# Table of volume per atom and density: crystals of two elements

Logged here are 8 crystals of two elements with their volume per atom and density, computed at the PBE level using CP2K 2026.2. The mean atomic mass given in the table is simply taken from the formula of each crystal.

\begin{tabular}{lrrrr}
\hline
crystal & structure & mean atomic mass (u) & volume per atom (Å³) & density (g/cm³) \\
\hline
MgO2 & Pa-3 & 18.8 & 9.97 & 3.13 \\
CuO & P4\_2/mmc & 39.8 & 11.38 & 5.80 \\
CuO & R3m & 39.8 & 11.79 & 5.60 \\
RuN & zinc blende & 57.5 & 11.88 & 8.04 \\
MgAu & CsCl type & 110.6 & 18.52 & 9.92 \\
AgBr & CsCl type & 93.9 & 23.41 & 6.66 \\
MoTe2 & P6\_3/mmc & 117.0 & 27.87 & 6.97 \\
CaSe & zinc blende & 59.5 & 35.94 & 2.75 \\
\hline
\end{tabular}

Where the volume per atom is larger, the mean atomic mass is mostly higher as well, though not in every case. It does not hold for CaSe against MgAu: volume per atom 35.94 Å³ against 18.52 Å³, but mean atomic mass 59.5 u against 110.6 u, so the mean atomic mass of CaSe is lower. Of the crystals listed, CaSe has the largest volume per atom, at 35.94 Å³, whilst MgO2 has the smallest, at 9.97 Å³.